## Selenium vacancies: maximum shift of a host atom and maximum gap near the Fermi level

The table below lists the maximum shift of a host atom and maximum gap near the Fermi level of 13 selenium vacancies. All values were calculated with GFN1-xTB using tblite.

```
crystal	crystal structure	defect	max. shift of a host atom (Å)	max. gap near the Fermi level (eV)
ZrSe2	P2_1/c	Se vacancy (4-fold site), cell of 23 atoms	0.404	0.67
W3MoSe4S4	Pm	Se vacancy (site 1 of 4), cell of 23 atoms	0.185	0.43
WMo3Se6S2	P3m1	Se vacancy (site 4 of 6), cell of 35 atoms	0.235	0.55
TiSeS	–	Se vacancy, sheet, cell of 35 atoms	0.376	0.47
WSeS	–	Se vacancy, sheet, cell of 35 atoms	0.197	1.37
W2SeS3	P3m1	Se vacancy, cell of 23 atoms	0.098	0.32
WMoSe3S	P3m1	Se vacancy (site 3 of 3), cell of 23 atoms	0.101	0.24
WMoSe4	Pmma	Se vacancy (next to 1 Mo and 2 W), cell of 23 atoms	0.183	0.39
WMoSe2S2	P3m1	Se vacancy (next to 3 W), cell of 23 atoms	0.101	0.22
Mo3Se2S4	–	Se vacancy, sheet, cell of 35 atoms	0.251	0.91
WSe2	P6_3/mmc	Se vacancy, −3% biaxial strain in the (0001) plane, cell of 23 atoms	0.099	0.28
W3MoSeS7	P3m1	Se vacancy, cell of 47 atoms	0.170	0.23
W2Mo2TeSe7	P3m1	Se vacancy (site 5 of 7), cell of 35 atoms	0.199	0.42
```

If we compare the maximum shift of a host atom with the maximum gap near the Fermi level, we see a general tendency for a larger maximum shift of a host atom to come with a larger maximum gap near the Fermi level. The tendency is not without exceptions. Compare the Se vacancy in TiSeS with the Se vacancy in WSeS: the maximum shift of a host atom of the Se vacancy in TiSeS, 0.376 Å, is larger than the 0.197 Å of the Se vacancy in WSeS, and yet the maximum gap near the Fermi level of the Se vacancy in TiSeS, 0.47 eV, is smaller than that of the Se vacancy in WSeS, 1.37 eV. Of all the crystals listed, the Se vacancy in WSeS has the largest maximum gap near the Fermi level, at 1.37 eV. The smallest maximum gap near the Fermi level belongs to the Se vacancy in WMoSe2S2, at 0.22 eV. A similar maximum shift of a host atom does not mean a similar maximum gap near the Fermi level. The Se vacancy in WSeS (0.197 Å) and the Se vacancy in W2Mo2TeSe7 (0.199 Å) show this, with maximum gaps near the Fermi level of 1.37 eV and 0.42 eV.